Crystals of space group P4/mmm: Debye temperature and formation energy

This table gives the Debye temperature and formation energy of 12 crystals of space group P4/mmm. The figures were calculated, using PBEsol within the unnamed code.

| crystal | elastic Debye temperature (K) | formation energy (eV/atom) |
|---|---|---|
| ZrHfN2 | 573.6 | -1.90 |
| YScN2 | 728.7 | -1.87 |
| TiFePb2O6 | 470.8 | -1.78 |
| InSb2BrO4 | 330.0 | -1.38 |
| Sc2InN3 | 692.0 | -1.28 |
| Al4GaCo5 | 599.1 | -0.56 |
| NbNi2Rh | 490.2 | -0.39 |
| TiAgIr2 | 378.9 | -0.30 |
| NbAu3 | 222.3 | -0.14 |
| TaNb4Mo5 | 385.1 | -0.14 |
| Ta5W4Mo | 284.6 | -0.12 |
| Co2AgW | 309.5 | 0.43 |

The formation energy and the Debye temperature tend to move in opposite directions: a higher formation energy mostly goes with a lower Debye temperature. Compare Al4GaCo5 with TiFePb2O6. The formation energy is -0.56 eV/atom for Al4GaCo5 and -1.78 eV/atom for TiFePb2O6, so Al4GaCo5 has the higher formation energy, but its Debye temperature is higher: 599.1 K against 470.8 K. The highest Debye temperature in the table belongs to YScN2, at 728.7 K, and the lowest to NbAu3, at 222.3 K.